We calculated the Debye temperature, formation energy and density of 12 crystals that contain gallium with PET-OMat-S, using UPET, and collected the results in the table below. Calculations of this kind do not show whether all of these crystals can be made, and some of them exist only on paper.

| crystal | structure | elastic Debye temperature (K) | formation energy (eV/atom) | density (g/cm³) |
|---|---|---|---|---|
| Ga2In2SbAs3 | Pm | 249 | -0.2199 | 5.27 |
| Al2GaIn3N6 | P31m | 517 | -0.4542 | 5.67 |
| AlGa5N6 | R3 | 666 | -0.6751 | 5.50 |
| LaAlGa | P-6m2 | 341 | -0.6035 | 5.29 |
| GaAlP2 | R3m | 471 | -0.5241 | 3.16 |
| Al2Ga2InN5 | R3m | 618 | -0.7104 | 5.18 |
| GaCoAgAu | P4mm | 210 | 0.0009 | 11.80 |
| HfTaGa4 | Pmmm | 295 | -0.1295 | 10.21 |
| Al3Ga3Sb4As2 | Pmm2 | 284 | -0.2064 | 4.60 |
| ScGa2N3 | P3m1 | 532 | -0.8422 | 4.92 |
| AlGaIn2Se4S2 | P1 | 225 | -0.5428 | 5.12 |
| AlGa2N3 | P3m1 | 692 | -0.8286 | 5.07 |

- There is a tendency for a higher formation energy to come with a lower Debye temperature, with some exceptions.
- The trend does not hold for HfTaGa4 and AlGaIn2Se4S2. The formation energy is -0.1295 eV/atom for HfTaGa4 and -0.5428 eV/atom for AlGaIn2Se4S2, while the Debye temperature is 295 K for HfTaGa4, which is higher than the 225 K of AlGaIn2Se4S2.
- The mean Debye temperature is 605 K for the group of 5 crystals that contain nitrogen, against 296 K outside that group.